This page collects calculated mean nearest-neighbour distance and work function for 15 films that contain iron. The calculations used PBEsol as implemented in VASP.

| crystal | crystal structure | film | mean nearest-neighbour distance (Å) | work function (eV) |
|---|---|---|---|---|
| MgFeO2(11-20) | R-3m | 5.9 Å | 1.998 | 3.3 |
| Ga2Fe5B3(001) | – | 7 Å, Ga at the surface | 2.027 | 4.3 |
| FeCoNi(100) | I4mm | 4.9 Å | 2.342 | 4.6 |
| FeCoNi2(110) | P4mm | 3.5 Å | 2.351 | 4.8 |
| Mn2Fe13(111) | – | 12 Å, Mn at the surface | 2.352 | 4.0 |
| MnFeNi2(110) | Pmmm | 4.0 Å | 2.360 | 4.7 |
| MnFeCo(100) | Fmm2 | 4.1 Å | 2.365 | 4.1 |
| MnFeCo2(110) | P4mm | 3.4 Å | 2.388 | 4.7 |
| Fe3Ni(110) | Fm-3m | 7.9 Å | 2.394 | 4.9 |
| Fe4Ni(110) | I4/m | 13.3 Å | 2.410 | 4.2 |
| FeNi4Pd2(100) | C2/m | 4.2 Å | 2.441 | 4.8 |
| TiFe(110) | CsCl type | 16.5 Å | 2.475 | 4.5 |
| FeNi2Pt(110) | Imma | 8.5 Å | 2.484 | 5.3 |
| MgFeCuMo(110) | P4mm | 7.5 Å | 2.508 | 4.0 |
| NaFe2Sb2(100) | I4/mmm | 5.2 Å | 2.602 | 3.4 |

The work function is largest for FeNi2Pt(110) and smallest for MgFeO2(11-20), with values of 5.3 eV and 3.3 eV. The mean nearest-neighbour distance varies without a clear pattern when the crystals are ordered by work function.